Calculated bulk modulus, minimum direct gap and shear modulus of crystals with the cubic perovskite structure

The table below lists the calculated bulk modulus, minimum direct gap and shear modulus of 8 crystals with the cubic perovskite structure, obtained with revTPSS in VASP.

```
crystal  bulk modulus (GPa)  minimum direct gap (eV)  shear modulus (GPa)
SrTiO3                179.3                     2.25                117.2
BaTiO3                173.8                     1.96                116.8
CaTiO3                182.6                     2.43                110.5
PbTiO3                190.5                     1.65                103.6
HfPbO3                178.5                     2.43                 92.2
PbZrO3                166.9                     2.39                 82.4
CsCaBr3                20.0                     5.07                 11.5
CsPbBr3                20.0                     1.83                  8.6
```

For this set, knowing minimum direct gap tells us little about bulk modulus. Going down a group for a single element gives the series CaTiO3 2.43 eV, SrTiO3 2.25 eV, BaTiO3 1.96 eV, along which the minimum direct gap decreases at every step. The minimum direct gap ranges from 1.65 eV for PbTiO3 up to 5.07 eV for CsCaBr3.